# Crystals that contain nitrogen, calculated effective electron mass and shear modulus

The effective electron mass and shear modulus of 7 crystals that contain nitrogen were calculated with GFN1-xTB, using tblite, and are given in the table.

<table>
<tr><th>crystal</th><th>structure</th><th>electron mass (mₑ)</th><th>shear modulus (GPa)</th></tr>
<tr><td>B3P2N</td><td>Imm2</td><td>1.1</td><td>169.27</td></tr>
<tr><td>HfSi4PbN8</td><td>P1</td><td>1.2</td><td>49.06</td></tr>
<tr><td>ZrSi4GeN8</td><td>R3m</td><td>1.4</td><td>135.90</td></tr>
<tr><td>B3As2N</td><td>Cmc2_1</td><td>0.3</td><td>175.78</td></tr>
<tr><td>B3PN2</td><td>Cmc2_1</td><td>1.3</td><td>239.32</td></tr>
<tr><td>B4P3N</td><td>P6_3mc</td><td>1.0</td><td>163.80</td></tr>
<tr><td>InB3N4</td><td>P-43m</td><td>0.6</td><td>123.61</td></tr>
</table>

In this set, effective electron mass does not follow shear modulus in any clear way. Shear modulus spans from 49.06 GPa for HfSi4PbN8 to 239.32 GPa for B3PN2. Mean shear modulus: 190.80 GPa for the 3 crystals that contain phosphorus, 121.09 GPa for the others.